## Crystals that contain copper and their calculated formation energy and Young's modulus

For 9 crystals that contain copper, the formation energy and Young's modulus given here were obtained from PET-OMat-S calculations carried out with UPET 0.3.1.

```
crystal,formation energy (eV/atom),Young's modulus (GPa)
CoCu (Imma),0.155,180.8
CoNiCu2 (Imm2),0.106,177.5
In2NiCu2Ag3 (Amm2),0.037,73.7
Al3Cu (C2/m),-0.054,81.4
CuPtSn2 (Pnnm),-0.341,93.5
Ca2CuGe (Amm2),-0.388,51.1
TaCu3SeS3 (R3m),-0.605,58.3
ZnInCdCuS4 (I-4),-0.607,66.6
Al2CuAgS4 (I-4),-0.783,69.9
```

The Young's modulus is highest for CoCu, at 180.8 GPa, and lowest for Ca2CuGe, at 51.1 GPa. There is a general tendency for the formation energy to be higher in crystals whose Young's modulus is higher. The tendency does not hold for every pair. Al2CuAgS4 has the higher Young's modulus (69.9 GPa against 51.1 GPa for Ca2CuGe), yet its formation energy of -0.783 eV/atom is lower than that of Ca2CuGe, at -0.388 eV/atom. A mean Young's modulus of 64.9 GPa is found for the 3 crystals that contain sulfur, against 109.7 GPa for all other entries.